In this section we compare 11 crystals that contain hydrogen. With r2SCAN in VASP 6.6.1, we calculate their band gaps, which the table lists. The calculations use crystal structures that we relax beforehand with r2SCAN+D3(BJ). The mean atomic mass does not come from the calculations. It follows directly from the chemical formula.

```
crystal             band gap (eV)  mean atomic mass (u)
H2C7S6 (P-1)                 1.21                    19
ZnAu2SiH8 (P3m1)             0.00                    41
ZnAg2SiH8 (P3m1)             0.00                    26
Si2H2O3 (R-3)                6.89                    15
H9C12S2NO (P2_1/c)           2.82                    10
Au5HI4 (I4/mmm)              0.29                   149
SnH4N2F2 (C2/m)              3.81                    21
As2PH5O10 (P-1)              4.52                    19
P3H5O10 (P-1)                6.49                    14
As3H5O10 (P-1)               4.09                    22
ZnCdH4O4 (P2/m)              2.56                    25
```

Most crystals follow one pattern here: the higher the mean atomic mass, the smaller the band gap. As2PH5O10 does not follow this trend. Its mean atomic mass is higher than that of H9C12S2NO (19 u against 10 u), but its band gap is larger (4.52 eV against 2.82 eV).

The same happens with As3H5O10 and H2C7S6. As3H5O10 has the higher mean atomic mass, at 22 u compared with 19 u for H2C7S6, but its band gap is larger, at 4.09 eV against 1.21 eV. Taking the 6 crystals that contain oxygen as one group, we obtain a mean band gap of 4.56 eV. The other crystals give 1.06 eV.